Calculations with PBEsol, carried out in VASP, yielded the work function, mean nearest-neighbour distance and surface energy of the 13 films that contain nickel shown in the table.

| crystal | crystal structure | film | work function (eV) | mean nearest-neighbour distance (Å) | surface energy (J/m²) |
|---|---|---|---|---|---|
| Cd3Ni(111) | Cu3Au type | 7.1 Å | 4.5 | 2.78 | 0.7 |
| Ni2AuBi(110) | Heusler | 6.7 Å | 4.6 | 2.63 | 0.9 |
| NiSb(11-20) | NiAs type | 3.9 Å | 4.3 | 2.47 | 0.9 |
| NiCu2Sn(100) | Pmmn | 8.6 Å | 4.8 | 2.55 | 1.2 |
| MnNi2Sn(110) | Heusler | 4.2 Å | 4.4 | 2.47 | 1.5 |
| CoNiSi2(110) | Pmm2 | 6.5 Å | 4.9 | 2.29 | 1.5 |
| Al3CoNiCu(010) | Amm2 | 8.2 Å | 4.7 | 2.44 | 1.7 |
| NiPtSi(110) | half-Heusler | 5.8 Å | 4.9 | 2.33 | 1.7 |
| Co3Ni2Si10(001) | C2/m | 8.0 Å | 5.1 | 2.29 | 2.1 |
| Ni2Cu3(100) | C2/m | 3.6 Å | 4.8 | 2.38 | 2.2 |
| CoNi4(100) | C2/m | 3.5 Å | 5.0 | 2.36 | 2.7 |
| NiB(001) | Cmcm | 7.4 Å | 5.3 | 1.93 | 2.8 |
| Ni4W(110) | I4/m | 4.0 Å | 4.7 | 2.44 | 2.9 |

Values of work function extend from 4.3 eV, calculated for NiSb(11-20), up to 5.3 eV, calculated for NiB(001). Crystals with a larger mean nearest-neighbour distance tend to have a smaller work function. The tendency is not followed by Ni2AuBi(110) and NiSb(11-20). Although the mean nearest-neighbour distance of Ni2AuBi(110) is larger (2.63 Å against 2.47 Å), its work function is larger than that of NiSb(11-20) (4.6 eV against 4.3 eV). Likewise, NiCu2Sn(100) is found to have a larger mean nearest-neighbour distance than Al3CoNiCu(010), 2.55 Å as opposed to 2.44 Å, while its work function is nevertheless larger, with 4.8 eV for NiCu2Sn(100) and 4.7 eV for Al3CoNiCu(010).